Calculated elastic constant C33 and Poisson's ratio of 10 crystals of four elements are collected in the table. All values were obtained with PET-OMat-S in UPET 0.3.1.

| crystal | structure | C33 (GPa) | Poisson's ratio |
|---|---|---|---|
| Al9CdCoMo | P-6m2 | 51.9 | 0.3696 |
| MnAl9CdMo | P-6m2 | 81.0 | 0.4300 |
| Mg2Zn5CdSe8 | R3m | 94.1 | 0.3125 |
| Y3AlIn2N6 | P31m | 136.5 | 0.3306 |
| LiAgOs2O6 | R32 | 220.0 | 0.3229 |
| ZrTaInC | P-6m2 | 246.3 | 0.2494 |
| NiPdSiGe | Pmm2 | 271.0 | 0.3386 |
| Ti2AlMoC2 | P6_3mc | 339.1 | 0.2131 |
| ScAlIn2N4 | R3m | 387.2 | 0.2635 |
| ZrNb5CN5 | P3m1 | 563.3 | 0.2777 |

- MnAl9CdMo has the highest Poisson's ratio in the table, and Ti2AlMoC2 has the lowest Poisson's ratio.
- A higher Poisson's ratio is, in most cases, accompanied by a lower elastic constant C33.
- NiPdSiGe departs from this trend. Its Poisson's ratio is higher than that of Mg2Zn5CdSe8 (0.3386 against 0.3125), yet its elastic constant C33 is higher (271.0 GPa against 94.1 GPa).
- The mean Poisson's ratio is 0.2467 among the 3 crystals that contain carbon and 0.3382 among the rest.